This table covers 8 films with (100) faces. Its columns give the density of states near the Fermi level and work function, computed with r2SCAN+rVV10 using VASP. The atoms were not relaxed in these runs. That step had been done before, with r2SCAN.

| crystal | crystal structure | film | DOS within 0.2 eV of the Fermi level (states/eV per atom) | work function (eV) |
|---|---|---|---|---|
| VO2(100) | P4_2/mnm | 11.3 Å | 0.337 | 5.984 |
| PdPtSiGe(100) | Pmn2_1 | 5.4 Å | 0.460 | 4.769 |
| TaSiAs(100) | P4/nmm | 10.4 Å | 0.412 | 4.568 |
| NbAl3(100) | I4/mmm | 9.6 Å | 0.412 | 4.448 |
| GaSb(100) | I-4m2 | 13.6 Å | 0.422 | 4.444 |
| W2MoSi4Ge2(100) | Fmm2 | 9.2 Å | 0.492 | 4.379 |
| GaNiIrBi(100) | Pmn2_1 | 7.8 Å | 0.505 | 4.377 |
| SrPd2Ge2(100) | I4/mmm | 6.6 Å | 0.502 | 3.695 |

GaNiIrBi(100) has the highest density of states near the Fermi level here, 0.505 states/eV per atom. VO2(100) has the lowest, 0.337 states/eV per atom. Put the density of states near the Fermi level next to the work function. Where the density of states near the Fermi level is higher, the work function is mostly smaller. PdPtSiGe(100) and NbAl3(100) break the pattern. The density of states near the Fermi level of PdPtSiGe(100) is higher: 0.460 states/eV per atom against 0.412 states/eV per atom. But its work function is larger: 4.769 eV against 4.448 eV. Now split the table. 3 crystals contain germanium. Their mean density of states near the Fermi level is 0.485 states/eV per atom. The others average 0.418 states/eV per atom.